Films with (11-20) faces that contain oxygen and their calculated band gap and mean nearest-neighbour distance

Below are the band gap and mean nearest-neighbour distance of 12 films with (11-20) faces that contain oxygen. They were calculated with PBE. The program was VASP.

```
crystal,crystal structure,film,band gap (eV),mean nearest-neighbour distance (Å)
Y2Te2O(11-20),P-6m2,6.0 Å,0.72,2.599
Li2IrReO6(11-20),R-3,10.3 Å,0.00,1.894
MgZn3O4(11-20),P3m1,4.9 Å,1.86,1.922
BaHgO2(11-20),R-3m,4.2 Å,2.64,2.119
LaCuO2(11-20),R-3m,9.6 Å,1.92,1.947
MnZnTeO(11-20),P3m1,7.8 Å,0.78,2.126
MgZrO3(11-20),R3c,5.3 Å,4.14,1.985
La3LuO6(11-20),P3m1,7.7 Å,2.77,2.243
MgSiO3(11-20),R-3,4.8 Å,3.61,1.771
LuYO3(11-20),P3m1,3.6 Å,2.74,2.086
Li2NbSbO6(11-20),R-3,7.8 Å,2.01,1.926
AlInO3(11-20),R3c,5.2 Å,1.49,1.928
```

Among these crystals, the mean nearest-neighbour distance is largest for Y2Te2O(11-20) (2.599 Å). It is smallest for MgSiO3(11-20) (1.771 Å). Sorting these crystals by mean nearest-neighbour distance gives no clear pattern in the band gap. Li2IrReO6(11-20) has a mean nearest-neighbour distance of 1.894 Å, close to the 1.922 Å of MgZn3O4(11-20). Its band gap of 0.00 eV is clearly apart from the 1.86 eV of MgZn3O4(11-20).